Computed band gaps for crystals of space group Cm

For 10 crystals of space group Cm, the table gives the band gaps obtained from G0W0@PBE calculations in VASP 6.6.1. Relaxation of the crystal structures had been done beforehand with PBEsol. The mean atomic mass is not a calculated result but follows from the formula.

| crystal | mean atomic mass (u) | band gap (eV) |
|---|---|---|
| Li4VInO6 | 24.13 | 5.112 |
| Nb2B2SO7 | 29.29 | 2.208 |
| Al4SbAsP2 | 45.82 | 1.456 |
| Al2Ga3InP6 | 46.98 | 2.185 |
| ScGaIn2N4 | 50.04 | 1.678 |
| Al2Ga2SbAsP2 | 56.51 | 1.341 |
| Cs2IBrO6 | 56.86 | 5.199 |
| HfGeSn2As4 | 98.53 | 0.526 |
| GeSnTe2 | 111.63 | 0.339 |
| Ge2Bi2Te5 | 133.47 | 0.425 |

Taken over the whole table, a lower mean atomic mass is mostly found together with a larger band gap. An exception is Cs2IBrO6 against Al4SbAsP2: Cs2IBrO6 has the larger band gap of the two (5.199 eV against 1.456 eV), yet its mean atomic mass of 56.86 u is higher than that of Al4SbAsP2 (45.82 u). Averaged over the 3 crystals that contain oxygen, the band gap comes to 4.173 eV. For the others the mean is 1.136 eV. The band gap ranges from 0.339 eV for GeSnTe2 to 5.199 eV for Cs2IBrO6.